# Results for crystals that contain zirconium: calculated longitudinal speed of sound, mean nearest-neighbour distance and Poisson's ratio

Calculations with SevenNet-l3i5 in SevenNet 0.13.0 provided the longitudinal speed of sound, mean nearest-neighbour distance and Poisson's ratio of 14 crystals that contain zirconium, which are presented in the following table.

```
crystal     structure  longitudinal speed of sound (km/s)  mean nearest-neighbour distance (Å)  Poisson's ratio
ZrSi             Pnma                                6.39                               2.6102            0.281
ZrTi3Si4       Pmc2_1                                7.45                               2.5217            0.270
Ba2SrZr3O9     P4/mmm                                6.83                               2.2850            0.258
Zr2Hf4C3N3         Pm                                6.21                               2.2762            0.259
Zr2HfN3          C2/m                                6.68                               2.2613            0.285
Ba2SrZr3O9       Pmm2                                6.63                               2.2579            0.266
ZrHfN2         P4/nmm                                6.33                               2.2413            0.293
Zr2HfVN4         Pmm2                                6.79                               2.1911            0.314
ZrTiMo2C4        C2/m                                7.91                               2.1622            0.273
ZrTeO4           Cmmm                                6.56                               2.1458            0.320
ZrHf3O8          C2/c                                4.92                               2.0608            0.386
Mg4ZrGeO8        C2/m                                7.38                               1.9808            0.293
ZrGeO4             Pc                                7.17                               1.8884            0.309
Sc2ZrSiO7          Cm                                6.75                               1.8460            0.356
```

For most pairs of crystals in the table, the one with the larger mean nearest-neighbour distance has the lower Poisson's ratio. ZrSi and Zr2Hf4C3N3 go against this tendency. ZrSi has the larger mean nearest-neighbour distance of the two (2.6102 Å against 2.2762 Å). Yet its Poisson's ratio is higher: 0.281 against 0.259. Zr2HfVN4 and Mg4ZrGeO8 likewise do not follow the tendency. Zr2HfVN4 shows the larger mean nearest-neighbour distance, 2.1911 Å compared with 1.9808 Å for Mg4ZrGeO8, but its Poisson's ratio, 0.314, is higher than the 0.293 of Mg4ZrGeO8. With a mean nearest-neighbour distance of 2.6102 Å, ZrSi stands at the top of the set. Sc2ZrSiO7 stands at the bottom, with 1.8460 Å.